### Computed density, formation energy and lattice parameter a of crystals of space group P-43m that contain silicon

The data cover 8 crystals of space group P-43m that contain silicon. Their density, formation energy and lattice parameter a were computed in the unnamed code at the PBEsol level. The mean atomic mass follows directly from the formula of each crystal.

```
crystal      density (g/cm³)  formation energy (eV/atom)  a (Å)  mean atomic mass (u)
Si3Sn5                   4.9                        0.13   6.13                    85
Si3Ge4Sn                 4.5                        0.06   5.68                    62
SiGe4Sn3                 5.3                        0.05   5.97                    84
Si7Ge                    2.7                        0.00   5.46                    34
Fe7RhRe4Si4             11.7                       -0.08   5.76                    84
Pt4Si3Ge5                9.9                       -0.39   5.91                   102
Mn4Fe7RhSi4              7.9                       -0.41   5.57                    52
Mn4FeRh7Si4              9.1                       -0.55   5.87                    69
```

The largest lattice parameter a in the table belongs to Si3Sn5, at 6.13 Å. The smallest belongs to Si7Ge, at 5.46 Å. Crystals with a higher mean atomic mass mostly have a larger lattice parameter a as well. This is a tendency, and exceptions occur. Fe7RhRe4Si4 and Mn4FeRh7Si4 form an exception. The mean atomic mass of Fe7RhRe4Si4 is 84 u, against 69 u for Mn4FeRh7Si4. The lattice parameter a of Fe7RhRe4Si4 is 5.76 Å, which is smaller than the 5.87 Å of Mn4FeRh7Si4. The 3 crystals that contain tin have a mean lattice parameter a of 5.93 Å. The other crystals have a mean of 5.71 Å.

Whether all of these crystals can be produced is not settled by these calculations. Some are known only as computed structures.